Table of minimum direct gap and lattice parameter a for crystals of space group P6_3/mmc

Calculations with r2SCAN+rVV10+SOC in the unnamed plane-wave code provided the minimum direct gap and lattice parameter a of the 8 crystals of space group P6_3/mmc in the table. Mean atomic masses were computed from the formula of each crystal and are not results of the calculations.

```
crystal  mean atomic mass (u)  minimum direct gap (eV)  a (Å)
MoS2                     53.4                      1.7   3.17
WS2                      82.7                      1.7   3.17
ScInS2                   56.0                      1.6   3.71
MoSe2                    84.6                      1.4   3.31
WSe2                    113.9                      1.4   3.30
InS                      73.4                      1.3   3.87
InSe                     96.9                      0.8   4.02
InTe                    121.2                      0.7   4.31
```

The series InS 3.87 Å, InSe 4.02 Å, InTe 4.31 Å differs only in one element, taken from successive periods of the same group. The lattice parameter a increases throughout. In general, the lattice parameter a is smaller where the minimum direct gap is larger. One deviation concerns ScInS2 and WSe2: with 1.6 eV against 1.4 eV, ScInS2 has the larger minimum direct gap, yet its lattice parameter a, 3.71 Å, is larger than the 3.30 Å of WSe2. The mean lattice parameter a is 3.98 Å over the 4 entries that contain indium and 3.24 Å over all other entries.